The values in this table come from PBE calculations in the unnamed plane-wave code and cover the net spin moment per atom, density and formation energy of 8 crystals that contain iridium. We take the mean atomic mass from the formula, not from the calculations.

```
crystal        structure  mean atomic mass (u)  net moment per atom (μB)  density (g/cm³)  formation energy (eV/atom)
CeIrSi3             I4mm                    83                       0.1            7.842                      -0.831
LaMnCrIr2As12        P-1                    90                       0.1            8.041                      -0.434
VIr2RuO8            Cmm2                    55                       0.1            8.666                      -1.228
TbIrSi2             Immm                   102                       1.5            9.459                      -0.932
Co3IrSiGe             Pm                    78                       0.3           10.803                      -0.263
FeNi4Ir2Ge        P4/mmm                    93                       0.7           12.503                      -0.116
Co2NiCu3Ir2           P2                    94                       0.6           12.596                       0.105
CoIr3C            P4/mmm                   130                       0.4           16.974                       0.470
```

The highest formation energy belongs to CoIr3C (0.470 eV/atom), the lowest to VIr2RuO8 (-1.228 eV/atom). Ranking the crystals by formation energy and by density gives broadly similar orders, with a higher formation energy usually meaning a higher density. Counter to this tendency, the density of CeIrSi3 (7.842 g/cm³) is lower than that of VIr2RuO8 (8.666 g/cm³), even though the formation energy of CeIrSi3 is higher (-0.831 eV/atom vs -1.228 eV/atom). The 3 crystals that contain cobalt have a mean formation energy of 0.104 eV/atom, the others a mean of -0.708 eV/atom.